Here you find 12 films that contain oxygen with their density of states near the Fermi level and work function, all calculated with r2SCAN+rVV10 using VASP. I took crystal structures that had already been relaxed with PBEsol.

```
crystal        crystal structure                     film  DOS within 0.2 eV of the Fermi level (states/eV per atom)  work function (eV)
TaVO4(100)                 I-4m2                    5.8 Å                                                      0.227                 4.0
CoPtO2(11-20)               R-3m                    4.2 Å                                                      0.566                 4.8
Cr5S4O6(001)                   –    7 Å, S at the surface                                                      0.285                 5.8
NbO(110)                       –  10 Å, Nb at the surface                                                      0.554                 3.2
WO2(100)                  rutile                   12.4 Å                                                      0.320                 6.1
TaNb4O5(110)                   –  10 Å, Ta at the surface                                                      0.524                 3.5
OsO2(100)                 rutile                    4.5 Å                                                      0.814                 5.4
TiTaO4(010)                 Cmmm                   13.5 Å                                                      0.343                 4.3
Nb4SbO5(110)                   –  10 Å, Sb at the surface                                                      0.489                 4.2
RuO2(100)                      –    9 Å, O at the surface                                                      0.491                 5.8
Nb4WO5(110)                    –   10 Å, W at the surface                                                      0.567                 4.3
Ru2SeO3(100)                   –   9 Å, Se at the surface                                                      0.537                 5.3
```

Work function does not follow density of states near the Fermi level here in any way I can make out. No crystal in the table has a work function above that of WO2(100) (6.1 eV) or below that of NbO(110) (3.2 eV). With density of states near the Fermi level values of 0.489 states/eV per atom and 0.491 states/eV per atom, Nb4SbO5(110) and RuO2(100) are hard to tell apart by density of states near the Fermi level. Their work function separates them clearly, 4.2 eV against 5.8 eV.